Computed density, mean nearest-neighbour distance and minimum direct gap of crystals of space group I4/mmm

This table holds calculated values, not measured ones: the density, mean nearest-neighbour distance and minimum direct gap of 11 crystals of space group I4/mmm, obtained with PBEsol in Quantum ESPRESSO 7.5. The mean atomic mass is given by the formula and does not depend on the calculations.

| crystal | mean atomic mass (u) | density (g/cm³) | mean nearest-neighbour distance (Å) | minimum direct gap (eV) |
|---|---|---|---|---|
| Pb5SeS4 | 124.3 | 7.879 | 2.94 | 0.16 |
| BaCu2S2 | 65.7 | 5.972 | 2.53 | 0.34 |
| Rb2HgF4 | 63.9 | 5.154 | 2.37 | 3.30 |
| Ba3Sn2O7 | 63.5 | 6.850 | 2.23 | 2.25 |
| Zr2HfO6 | 50.8 | 7.827 | 2.19 | 3.62 |
| Sc2GaInN4 | 41.3 | 6.161 | 2.18 | 0.79 |
| Y2GaN3 | 48.3 | 6.130 | 2.18 | 0.69 |
| Zr2TiO6 | 36.3 | 5.855 | 2.14 | 1.51 |
| Mg4CdO5 | 29.0 | 4.653 | 2.09 | 2.83 |
| SrLi2Nb2O7 | 33.3 | 4.726 | 2.03 | 2.00 |
| Li2La2Ti3O10 | 35.0 | 5.116 | 1.98 | 2.23 |

A higher density usually goes with a higher mean atomic mass here. The tendency does not hold for Sc2GaInN4 and Rb2HgF4. The density of Sc2GaInN4 is 6.161 g/cm³ and that of Rb2HgF4 is 5.154 g/cm³, but the mean atomic mass of Sc2GaInN4, 41.3 u, is lower than the 63.9 u of Rb2HgF4. Rb2HgF4 is the less dense of the two although its atoms are heavier. The reason is that they take up more room, 20.599 Å³ per atom against 11.134 Å³ for Sc2GaInN4. Comparing Zr2HfO6 with BaCu2S2 gives another exception. With 7.827 g/cm³ against 5.972 g/cm³, the density of Zr2HfO6 is higher, whereas its mean atomic mass is lower: 50.8 u against 65.7 u. Compared with Zr2HfO6, BaCu2S2 has the heavier atoms and still the lower density, because its volume per atom of 18.271 Å³ exceeds the 10.772 Å³ of Zr2HfO6. The highest density in the table belongs to Pb5SeS4, at 7.879 g/cm³, and the lowest to Mg4CdO5, at 4.653 g/cm³. The density of Pb5SeS4 (7.879 g/cm³) is close to that of Zr2HfO6 (7.827 g/cm³). Their mean atomic masses, however, differ clearly, at 124.3 u and 50.8 u.